**Computed values for lead-doped crystals that contain bismuth: change in volume per atom and distance to the site's neighbours**

This table lists the change in volume per atom and distance to the site's neighbours of 14 lead-doped crystals that contain bismuth. All values were calculated with r2SCAN in the unnamed plane-wave code.

<table>
<tr><th>crystal</th><th>crystal structure</th><th>defect</th><th>change in volume (%)</th><th>mean distance to neighbours (Å)</th></tr>
<tr><td>BaBiO3</td><td>R-3</td><td>Pb-doped, cell of 30 atoms</td><td>-0.74</td><td>2.185</td></tr>
<tr><td>Li2MgBi</td><td>P4/mmm</td><td>Pb-doped, cell of 32 atoms</td><td>-0.10</td><td>3.089</td></tr>
<tr><td>NbBiO4</td><td>Pnna</td><td>Pb-doped, cell of 48 atoms</td><td>0.00</td><td>2.293</td></tr>
<tr><td>Bi</td><td>R-3m</td><td>Pb-doped, cell of 32 atoms</td><td>0.25</td><td>3.349</td></tr>
<tr><td>Bi5Sb3</td><td>R3m</td><td>Pb-doped, cell of 32 atoms</td><td>0.55</td><td>3.090</td></tr>
<tr><td>Pt2Bi3Sb</td><td>R-3</td><td>Pb-doped, cell of 24 atoms</td><td>0.74</td><td>2.884</td></tr>
<tr><td>Pd9Sn2Bi</td><td>P4/mmm</td><td>Pb-doped, cell of 24 atoms</td><td>0.88</td><td>2.868</td></tr>
<tr><td>Cu2BiSbS4</td><td>Pmn2_1</td><td>Pb-doped, cell of 32 atoms</td><td>1.26</td><td>2.765</td></tr>
<tr><td>LaBi2IO4</td><td>P4/mmm</td><td>Pb-doped, cell of 32 atoms</td><td>1.26</td><td>2.385</td></tr>
<tr><td>GaInBiAs</td><td>R3m</td><td>Pb-doped, cell of 28 atoms</td><td>1.70</td><td>2.881</td></tr>
<tr><td>Bi2TeO2</td><td>I4/mmm</td><td>Pb-doped, cell of 25 atoms</td><td>2.30</td><td>2.512</td></tr>
<tr><td>Li2NbBiO6</td><td>R3</td><td>Pb-doped, cell of 70 atoms</td><td>2.47</td><td>2.275</td></tr>
<tr><td>LaBiTeO2</td><td>I4mm</td><td>Pb-doped, cell of 25 atoms</td><td>2.92</td><td>2.523</td></tr>
<tr><td>Li3Bi</td><td>Fm-3m</td><td>Pb-doped, cell of 32 atoms</td><td>6.28</td><td>3.163</td></tr>
</table>

Look at the distance to the site's neighbours and change in volume per atom columns side by side. No clear trend appears in this set.